Calculations with SevenNet-0 in SevenNet were carried out for 15 crystals of three elements, and the resulting volume per atom, Young's modulus and bulk modulus are collected in the table.

```
crystal    structure  volume per atom (Å³)  Young's modulus (GPa)  bulk modulus (GPa)
W2SO9           Cmmm                  13.7                  272.8               174.9
Ni4PtSi10       R-3m                  13.9                   50.8               153.4
CoNiMo2         Pmmm                  13.2                  102.7               264.5
GaFeCo2         Cmmm                  11.8                  116.8               170.9
PtRhO4          Cmmm                  11.1                  179.9               229.0
CuAg2Sn       P2_1/m                  17.8                   30.9                79.6
Lu3InS4        Pm-3m                  20.5                   52.0                79.1
Re2MoO9         Cmmm                  15.1                  242.9               163.0
MnCdSe2        I-42d                  27.8                   38.5                52.6
CrW2O9          Cmmm                  15.0                  177.2               118.9
AlInS3           R-3                  20.1                   45.8                71.6
FePI          Pmn2_1                  18.2                   89.5                87.3
Si3Ge8Sn3         Cm                  25.3                   39.5                49.5
VMn2Sn       Heusler                  13.7                  164.4               182.9
TaGaO4        Cmc2_1                  13.0                  123.6               113.3
```

Of all entries, CoNiMo2 has the highest bulk modulus, at 264.5 GPa, while Si3Ge8Sn3 has the lowest bulk modulus, at 49.5 GPa. A higher bulk modulus mostly goes together with a smaller volume per atom in this table. Exceptions exist, such as Re2MoO9 compared with TaGaO4. The bulk modulus of Re2MoO9 (163.0 GPa) is higher than that of TaGaO4 (113.3 GPa), but its volume per atom (15.1 Å³) is larger than 13.0 Å³. This is also observed for CoNiMo2 and GaFeCo2. Here, CoNiMo2 is found to have the higher bulk modulus of the two (264.5 GPa, against 170.9 GPa for GaFeCo2), but a volume per atom of 13.2 Å³, which is larger than the 11.8 Å³ of GaFeCo2.